### Table of density, volume per atom and formation energy for crystals that contain silicon

The table lists the density, volume per atom and formation energy of 13 crystals that contain silicon, calculated with PBEsol in the unnamed code. Some of these crystals exist only on paper, and calculations of this kind do not establish whether all of them can be made.

<table>
<tr><th>crystal</th><th>density (g/cm³)</th><th>volume per atom (Å³)</th><th>formation energy (eV/atom)</th></tr>
<tr><td>Cu2SiS3 (Cmc2_1)</td><td>4.08</td><td>17.06</td><td>-0.50</td></tr>
<tr><td>Ti4CoNi3Si4 (Pm)</td><td>5.85</td><td>12.75</td><td>-0.91</td></tr>
<tr><td>MnNiSi (P6_3/mmc)</td><td>7.07</td><td>11.10</td><td>-0.48</td></tr>
<tr><td>TaW2Si6 (C2/m)</td><td>9.67</td><td>13.69</td><td>-0.47</td></tr>
<tr><td>ThCr2Si2 (I4/mmm)</td><td>7.76</td><td>16.79</td><td>-0.46</td></tr>
<tr><td>TiTaSi2 (R-3m)</td><td>7.28</td><td>16.25</td><td>-0.31</td></tr>
<tr><td>VW2Si6 (Fmmm)</td><td>8.26</td><td>13.11</td><td>-0.48</td></tr>
<tr><td>SiO2 (rutile)</td><td>4.23</td><td>7.85</td><td>-2.78</td></tr>
<tr><td>WMoSi2Ge2 (I4_1md)</td><td>9.46</td><td>14.09</td><td>-0.31</td></tr>
<tr><td>NiIrSi2 (Pmc2_1)</td><td>9.82</td><td>12.98</td><td>-0.66</td></tr>
<tr><td>Y2Al3SiSn (Cm)</td><td>4.71</td><td>20.42</td><td>-0.51</td></tr>
<tr><td>RuWSi (P-62m)</td><td>12.54</td><td>13.82</td><td>-0.27</td></tr>
<tr><td>HfTiSi2S8 (I-4m2)</td><td>3.79</td><td>19.68</td><td>-0.95</td></tr>
</table>

As a tendency, the density grows with the formation energy across these crystals. Compare TiTaSi2 and NiIrSi2: the formation energy is -0.31 eV/atom for TiTaSi2 and -0.66 eV/atom for NiIrSi2, yet the density of TiTaSi2, 7.28 g/cm³, is lower than that of NiIrSi2, 9.82 g/cm³. The highest density in the table belongs to RuWSi (12.54 g/cm³), the lowest to HfTiSi2S8 (3.79 g/cm³). For the 4 crystals that contain tungsten, the mean density comes to 9.98 g/cm³. The remaining crystals average 6.07 g/cm³.